### Calculated bulk modulus and shear modulus for crystals that contain aluminium

We calculated bulk modulus and shear modulus for 18 crystals that contain aluminium with PET-OMat-S, using UPET, and put the results in the table below. Just to be clear, the mean atomic mass comes from the formula, not from the calculations.

```
crystal        structure  bulk modulus (GPa)  mean atomic mass (u)  shear modulus (GPa)
Al3Ga2InTe6           Cm               19.30                  91.7                16.16
Al6GaIn             Immm               59.68                  43.3                18.83
Al3NiAg2          P4/mmm              102.60                  59.2                25.22
Al5GaAsP5             Cm               79.92                  36.2                27.75
Al4Sb2AsP             P1               59.50                  57.2                34.19
Al2SbP              Pmm2               61.24                  51.7                34.87
AlGa3SbAs3            Pm               55.21                  72.8                35.25
Al3In3Co2CuAu         Pm               95.54                  80.4                41.20
Al2Ga4As3P3           Cm               69.24                  54.2                43.04
Al4AsP3               Cm               77.88                  34.5                44.52
Al3In3Co2Cu2          Pm               97.90                  67.0                51.39
AlCo2Ni2Si7         Fmm2              142.03                  38.2                53.16
Al4PdIr           P4/mmm              119.60                  67.8                56.43
CrAl2FeGe2         P-4m2              106.23                  51.2                59.36
AlFe2Sn            P-3m1              136.30                  64.3                64.74
BaSrTaAlO6         F-43m              164.10                  52.9                97.61
Ta6AlSiC4          P-6m2              232.13                  99.1               137.52
YSc8AlN10           Cmmm              190.28                  30.8               144.88
```

In most cases, a crystal with a higher bulk modulus also has a higher shear modulus. Al3NiAg2 and Al2Ga4As3P3 don't follow the trend. The bulk modulus of Al3NiAg2 is 102.60 GPa, that of Al2Ga4As3P3 69.24 GPa, yet Al3NiAg2 has the lower shear modulus: 25.22 GPa against 43.04 GPa.